The table below lists defect formation energy, maximum shift of a host atom and outward shift of the neighbours for 10 point defects in crystals that contain oxygen. All values were calculated with PBE in GPAW.

| crystal | crystal structure | defect | defect formation energy (eV) | max. shift of a host atom (Å) | mean outward shift of neighbours (Å) |
|---|---|---|---|---|---|
| Ba2ZrHfO6 | P4/mmm | O vacancy (next to 2 Zr), cell of 29 atoms | 6.5 | 0.1 | 0.024 |
| MgPtO2 | R-3m | Pt vacancy, cell of 27 atoms | 3.9 | 0.1 | 0.048 |
| HfTiO4 | P2_1/m | O vacancy (next to 2 Hf and 1 Ti), cell of 23 atoms | 5.3 | 0.1 | -0.059 |
| In5CuO8 | F-43m | In vacancy (4-fold site), cell of 27 atoms | 5.4 | 0.1 | 0.138 |
| Al3InO6 | R3 | Al-on-In antisite, cell of 40 atoms | -3.4 | 0.2 | -0.157 |
| TeO2 | P4_32_12 | O vacancy, cell of 23 atoms | 1.0 | 0.2 | -0.213 |
| YTaO4 | P2/c | Ta vacancy, cell of 23 atoms | 17.1 | 0.3 | 0.195 |
| Sr2ZrSnO6 | I4/m | Zr-on-Sr antisite, cell of 30 atoms | 4.4 | 0.4 | -0.193 |
| Zn4SO3 | P-43m | Zn vacancy, cell of 31 atoms | 4.3 | 0.4 | 0.124 |
| MgZnO2 | Pmn2_1 | Mg vacancy, cell of 31 atoms | 8.1 | 0.4 | 0.269 |

Crystals with a larger outward shift of the neighbours mostly have a higher defect formation energy as well. It is a tendency, not a strict rule. Against this, the Pt vacancy in MgPtO2 has a larger outward shift of the neighbours than the O vacancy in HfTiO4 (0.048 Å against -0.059 Å). Its defect formation energy, 3.9 eV, is lower than that of the O vacancy in HfTiO4, 5.3 eV. The outward shift of the neighbours ranges from -0.213 Å for the O vacancy in TeO2 to 0.269 Å for the Mg vacancy in MgZnO2. All defects here are neutral, and the energies assume atoms are exchanged with the pure elements.